Films that contain germanium, calculated ionisation energy and minimum direct gap

This table gives 8 films that contain germanium with their ionisation energy and minimum direct gap, calculated in CP2K 2026.2 with rev-vdW-DF2. All structures had been relaxed with PBE before these calculations.

```
crystal         crystal structure             film  ionisation energy (eV)  minimum direct gap (eV)
SnGeSiC(11-20)               P3m1            7.5 Å                   4.432                    0.173
Ge5Sn(11-20)                 P3m1  8.4 Å, H-capped                   4.658                    0.808
Si3Ge3SnC(010)                 Cm            3.8 Å                   4.759                    0.845
SiGe(001)                    Pnma  3.4 Å, H-capped                   4.960                    1.446
Si2Ge2SnC(100)               Imm2            3.8 Å                   5.078                    1.123
Ge3TeSeS(010)                  Cm            8.0 Å                   5.143                    0.991
Si2Ge3Sn(100)              Pmn2_1  4.1 Å, H-capped                   5.153                    2.119
SiGe2Sn(11-20)               P3m1  4.2 Å, H-capped                   5.538                    2.834
```

A larger minimum direct gap generally goes with a higher ionisation energy here, though not in every case. One exception: the minimum direct gap of SiGe(001) is larger than that of Ge3TeSeS(010), 1.446 eV against 0.991 eV, yet its ionisation energy, 4.960 eV, is lower than 5.143 eV. The 3 crystals that contain carbon have a mean minimum direct gap of 0.714 eV, the rest 1.640 eV. Minimum direct gap spans from 0.173 eV for SnGeSiC(11-20) to 2.834 eV for SiGe2Sn(11-20).